Calculated density of states near the Fermi level and net spin moment per atom for crystals that contain barium

What follows is a table of 15 crystals that contain barium. The density of states near the Fermi level and net spin moment per atom in it were calculated at the PBEsol level with the unnamed code.

| crystal | structure | DOS within 0.2 eV of the Fermi level (states/eV per atom) | net moment per atom (μB) |
|---|---|---|---|
| Ba2CoCu2Se2O2 | I4/mmm | 0.44 | 0.23 |
| PaBaO3 | cubic perovskite | 0.65 | 0.20 |
| BaY2NiO5 | Immm | 0.30 | 0.14 |
| BaCoF6 | R-3m | 0.85 | 0.12 |
| BaCaRuBO6 | F-43m | 0.52 | 0.11 |
| Ba2TaRuO6 | P4/mmm | 0.31 | 0.09 |
| Ba2CuTeO6 | I4/mmm | 0.16 | 0.09 |
| Ba2ZrRuO6 | P4/mmm | 0.42 | 0.08 |
| Ba2TiRuO6 | P4/mmm | 0.38 | 0.03 |
| Ba2NaOsO6 | Fm-3m | 0.48 | 0.00 |
| BaMn2Sn2 | I4/mmm | 0.41 | 0.00 |
| BaMnPb2 | I4/mmm | 0.76 | 0.00 |
| BaMnSn2 | I4/mmm | 0.83 | 0.00 |
| BaMn2Pb2 | I4/mmm | 0.41 | 0.00 |
| BaMn2Si2 | I4/mmm | 0.77 | 0.00 |

The highest density of states near the Fermi level in the table belongs to BaCoF6 (0.85 states/eV per atom). The lowest belongs to Ba2CuTeO6 (0.16 states/eV per atom). In this table I can't see any clear relation between net spin moment per atom and density of states near the Fermi level. The 9 crystals that contain oxygen have a mean density of states near the Fermi level of 0.41 states/eV per atom, and the rest have a mean of 0.67 states/eV per atom.